# Calculated volume per atom, density and formation energy of crystals that contain molybdenum

Below are volume per atom, density and formation energy for 10 crystals that contain molybdenum. These are calculated values, obtained with r2SCAN+D3(BJ) in the unnamed code.

| crystal | structure | volume per atom (Å³) | density (g/cm³) | formation energy (eV/atom) |
|---|---|---|---|---|
| TaNbMo2S8 | Pm | 18.51 | 5.4 | -1.17 |
| NbMo3S8 | Pmm2 | 18.18 | 4.9 | -1.11 |
| WMo2S6 | Cm | 17.89 | 5.9 | -1.05 |
| WMo3SeS7 | Cm | 18.24 | 5.9 | -1.01 |
| MoSeS | R3m | 19.03 | 6.0 | -0.90 |
| TaMoSe4 | P-6m2 | 21.21 | 7.7 | -0.83 |
| W2Mo3Se7S3 | Cm | 19.76 | 7.3 | -0.80 |
| Mo4Te3Se5 | Pm | 22.45 | 7.2 | -0.57 |
| NbMo3C2N2 | P3m1 | 10.33 | 8.7 | -0.48 |
| MoN | WC type | 9.97 | 9.2 | -0.46 |

The density and the formation energy tend to increase together in this table. TaMoSe4 and Mo4Te3Se5 go against this tendency. TaMoSe4 has the higher density of the two (7.7 g/cm³ against 7.2 g/cm³). Yet its formation energy is lower: -0.83 eV/atom against -0.57 eV/atom. The mean formation energy is -1.01 eV/atom for crystals that contain sulfur, of which there are 6. For the rest it is -0.58 eV/atom. MoN and TaNbMo2S8 mark the two ends of the formation energy range. The value is -0.46 eV/atom for MoN and -1.17 eV/atom for TaNbMo2S8.